Crystals of space group Fd-3m that contain oxygen compared by electronic permittivity, elastic constant C44 and density

The table below gives the electronic permittivity, elastic constant C44 and density of 8 crystals of space group Fd-3m that contain oxygen, calculated with PBEsol in VASP 6.6.1.

| crystal | electronic relative permittivity | C44 (GPa) | density (g/cm³) |
|---|---|---|---|
| V2Cd2O7 | 12.11 | 96.2 | 6.0 |
| Lu2Zr2O7 | 4.93 | 84.7 | 7.8 |
| Sc2Ti2O7 | 6.62 | 83.8 | 4.2 |
| Lu2Si2O7 | 4.12 | 138.6 | 8.0 |
| CsAlO2 | 3.31 | 77.4 | 4.8 |
| KAlO2 | 2.65 | 70.6 | 2.5 |
| Al2Si2O7 | 3.59 | 47.3 | 4.0 |
| RbAlO2 | 2.84 | 74.2 | 3.7 |

If we sort the table by electronic permittivity, V2Cd2O7 comes out on top with 12.11 and KAlO2 at the bottom with 2.65. On the whole, elastic constant C44 and electronic permittivity move in the same direction here. Crystals with a higher elastic constant C44 mostly show a higher electronic permittivity. A counterexample is Lu2Si2O7, which has a higher elastic constant C44 than Sc2Ti2O7 (138.6 GPa against 83.8 GPa) and still an electronic permittivity that is lower (4.12 against 6.62). Another pair that goes against the trend is RbAlO2 and Al2Si2O7. The elastic constant C44 of RbAlO2 is higher, 74.2 GPa versus 47.3 GPa, but its electronic permittivity of 2.84 is lower than the 3.59 of Al2Si2O7. Going down a group changes one element at a time in KAlO2 2.65, RbAlO2 2.84, CsAlO2 3.31, and the electronic permittivity increases at every step.